Data: electron affinity, ionisation energy and band gap of 7 films that contain tin, each value calculated in SIESTA with revPBE. The structures used here are those relaxed with PBEsol.

| crystal | crystal structure | film | electron affinity (eV) | ionisation energy (eV) | band gap (eV) |
|---|---|---|---|---|---|
| ZnBeGeSnP4(100) | I-4 | 8.1 Å | 4.0 | 4.74 | 0.76 |
| Mg2SiSnN4(100) | I-4 | 11.8 Å | 4.6 | 4.85 | 0.20 |
| Si2Ge3Sn(11-20) | P3m1 | 4.1 Å, H-capped | 2.7 | 4.86 | 2.20 |
| MgSnAs2(11-20) | R3m | 8.6 Å | 4.3 | 4.98 | 0.69 |
| Si5Sn(11-20) | P3m1 | 4.0 Å, H-capped | 2.8 | 5.00 | 2.16 |
| Sr2HfSnO6(100) | I4/m | 11.4 Å | 2.8 | 5.61 | 2.79 |
| SnO2(001) | rutile | 6.4 Å | 5.7 | 6.50 | 0.79 |

Highest value of band gap: Sr2HfSnO6(100), 2.79 eV. Lowest value: Mg2SiSnN4(100), 0.20 eV. The electron affinity tends to fall as the band gap rises. An exception: SnO2(001), with a larger band gap than MgSnAs2(11-20) (0.79 eV against 0.69 eV), has an electron affinity of 5.7 eV, which is larger than the 4.3 eV of MgSnAs2(11-20).